### Survey of gap between filled and empty levels and outward shift of the neighbours in point defects in crystals that contain sulfur

Calculations with PBEsol in VASP 6.6.1 gave the gap between filled and empty levels and outward shift of the neighbours of the 10 point defects in crystals that contain sulfur shown below.

| crystal | crystal structure | defect | gap between filled and empty levels (eV) | mean outward shift of neighbours (Å) |
|---|---|---|---|---|
| Cd4SeS3 | P3m1 | S vacancy (site 3 of 3), cell of 31 atoms | 1.11 | -0.236 |
| PbS | rock salt | S vacancy, cell of 31 atoms | 0.00 | -0.066 |
| ZrSiS | Cmme | Si-on-S antisite, +1.6% biaxial strain in the (110) plane, cell of 24 atoms | 0.00 | 0.014 |
| NiS | P4_2/mmc | Ni vacancy, cell of 31 atoms | 0.00 | 0.020 |
| ZrHf2Se3S3 | – | Zr-on-Hf antisite (next to 5 S and 1 Se), sheet, cell of 27 atoms | 0.56 | 0.021 |
| Cd2SbPS6 | – | Cd vacancy, sheet, cell of 29 atoms | 0.00 | 0.102 |
| Cd2Pb3Te2S3 | Cm | Pb-on-Cd antisite (next to 6 Te), cell of 30 atoms | 0.65 | 0.131 |
| Pb4TeSe2S | Pmm2 | Te-on-S antisite, cell of 32 atoms | 0.04 | 0.136 |
| ZnHgS2 | R3m | Hg-on-Zn antisite, cell of 28 atoms | 0.27 | 0.181 |
| AlTlSeS | R3m | Tl-on-Al antisite, cell of 28 atoms | 0.03 | 0.216 |

The outward shift of the neighbours ranges from -0.236 Å for the S vacancy in Cd4SeS3 to 0.216 Å for the Tl-on-Al antisite in AlTlSeS. Knowing the outward shift of the neighbours of a crystal in this table says little about its gap between filled and empty levels.